The table below lists the surface energy and band gap of 15 films with (100) faces that contain sulfur, all calculated with r2SCAN in the unnamed code.

| crystal | crystal structure | film | surface energy (J/m²) | band gap (eV) |
|---|---|---|---|---|
| CuAsS(100) | Pnma | 16.9 Å | 0.5 | 0.179 |
| Ag2GeTeS2(100) | Imm2 | 6.2 Å | 0.3 | 0.940 |
| Cd3SeS2(100) | Imm2 | 6.3 Å | 0.5 | 2.059 |
| CsAg3S2(100) | C2/m | 21.9 Å | 0.4 | 0.752 |
| BaLi2GeS4(100) | I-42m | 13.4 Å | 0.5 | 2.610 |
| Ag2S3(100) | Fdd2 | 9.0 Å | 0.4 | 1.060 |
| LaHS(100) | P4/nmm | 16.3 Å | 1.0 | 0.863 |
| KAuS(100) | Cmcm | 9.4 Å | 0.2 | 2.384 |
| Mg2InCuS4(100) | I-42m | 8.4 Å | 1.2 | 1.417 |
| Cd5Se4S(100) | Imm2 | 6.5 Å | 0.4 | 1.928 |
| InTlS2(100) | I4/mcm | 7.7 Å | 0.2 | 1.700 |
| InBiS2(100) | P2_1/m | 12.5 Å | 0.3 | 0.000 |
| Zn4TeSe2S(100) | I-42m | 14.2 Å | 0.9 | 1.032 |
| Ag2S(100) | P4_32_12 | 4.5 Å | 0.4 | 0.801 |
| CdHg2Se2S(100) | Cmc2_1 | 19.2 Å | 0.2 | 0.758 |

Of all the crystals in the table, BaLi2GeS4(100) has the largest band gap, at 2.610 eV, and InBiS2(100) the smallest band gap, at 0.000 eV. The surface energy and the band gap seem to vary independently in this set of crystals, with no clear pattern linking them.